Using the unnamed code, we computed the volume per atom and width of the top valence band of 8 crystals that contain bromine at the r2SCAN level. The results are listed in the table.

```json
[
  {"crystal": "CsLiBr2", "structure": "P4/nmm", "volume per atom (Å³)": 33.4, "top valence band width (eV)": 0.6},
  {"crystal": "CsPbBr3", "structure": "cubic perovskite", "volume per atom (Å³)": 41.9, "top valence band width (eV)": 2.0},
  {"crystal": "Cs2AgBiBr6", "structure": "Fm-3m", "volume per atom (Å³)": 36.5, "top valence band width (eV)": 1.2},
  {"crystal": "CsGeBr3", "structure": "cubic perovskite", "volume per atom (Å³)": 34.1, "top valence band width (eV)": 2.6},
  {"crystal": "CsBr", "structure": "zinc blende", "volume per atom (Å³)": 68.0, "top valence band width (eV)": 0.2},
  {"crystal": "TlCdBr3", "structure": "cubic perovskite", "volume per atom (Å³)": 32.6, "top valence band width (eV)": 0.7},
  {"crystal": "NaBr", "structure": "rock salt", "volume per atom (Å³)": 26.3, "top valence band width (eV)": 0.8},
  {"crystal": "CaHBr", "structure": "P4/nmm", "volume per atom (Å³)": 20.2, "top valence band width (eV)": 1.0}
]
```

With a volume per atom of 68.0 Å³, CsBr stands at the upper end of the range, while CaHBr, at 20.2 Å³, marks the lower end. The volume per atom does not follow the width of the top valence band in any clear way across the table. Separating the 5 crystals that contain caesium from the rest gives mean values of the volume per atom of 42.8 Å³ and 26.4 Å³, respectively.